Here we gather the calculated mean nearest-neighbour distance, elastic constant C44, elastic constant C12 and Young's modulus of 11 crystals of two elements. Every value was obtained with revPBE using the unnamed code.

| crystal | structure | mean nearest-neighbour distance (Å) | C44 (GPa) | C12 (GPa) | Young's modulus (GPa) |
|---|---|---|---|---|---|
| CrN | rock salt | 2.09 | 105.65 | 118 | 285.7 |
| NbN | rock salt | 2.22 | 72.70 | 138 | 318.3 |
| CoSi2 | fluorite | 2.33 | 84.78 | 144 | 171.7 |
| InN | rock salt | 2.37 | 115.19 | 108 | 226.1 |
| NiSi2 | fluorite | 2.37 | 68.44 | 122 | 126.4 |
| AlP | wurtzite | 2.39 | 37.74 | 53 | 114.5 |
| FeIr3 | Cu3Au type | 2.72 | 192.21 | 198 | 393.1 |
| TaIr3 | Cu3Au type | 2.78 | 247.69 | 211 | 506.5 |
| ScIr3 | Cu3Au type | 2.80 | 160.71 | 192 | 287.4 |
| HfIr3 | Cu3Au type | 2.82 | 200.65 | 202 | 381.0 |
| ZrIr3 | Cu3Au type | 2.82 | 194.30 | 194 | 374.4 |

On the whole, the mean nearest-neighbour distance and the elastic constant C44 rise together: where the mean nearest-neighbour distance is larger, the elastic constant C44 is mostly higher too, with some exceptions. Compare AlP with CrN: AlP has the larger mean nearest-neighbour distance, 2.39 Å against 2.09 Å, while its elastic constant C44 of 37.74 GPa is lower than the 105.65 GPa of CrN. A close similarity in mean nearest-neighbour distance does not guarantee one in elastic constant C44. TaIr3 (2.78 Å) and ScIr3 (2.80 Å) are a case in point, with an elastic constant C44 of 247.69 GPa and 160.71 GPa.